**Crystals of space group Cc that contain tin: band gap, volume per atom and lattice parameter c**

For 6 crystals of space group Cc that contain tin, the band gap, volume per atom and lattice parameter c are given in the following table. The values were obtained from calculations with LDA in CP2K.

```
crystal	band gap (eV)	volume per atom (Å³)	c (Å)
Si3GeSn2N8	2.5	12.32	5.90
Si3Sn3N8	1.9	12.99	5.94
Na4SnO3	1.8	15.76	5.77
ZnSnSbP	0.4	25.48	7.18
SiSn	0.2	25.47	6.83
Cu2SnS3	0.0	19.01	6.56
```

It can be seen that lattice parameter c and volume per atom mostly rise together: the crystals with a larger lattice parameter c usually have a larger volume per atom. Not all crystals follow the trend, as Si3GeSn2N8 and Na4SnO3 show. The lattice parameter c is larger for Si3GeSn2N8 (5.90 Å versus 5.77 Å), but the volume per atom of Si3GeSn2N8, 12.32 Å³, is smaller than that of Na4SnO3, 15.76 Å³. The smallest lattice parameter c in this set, 5.77 Å, belongs to Na4SnO3, and the largest lattice parameter c, 7.18 Å, belongs to ZnSnSbP.

A band gap from LDA is usually smaller than the measured band gap of the same crystal.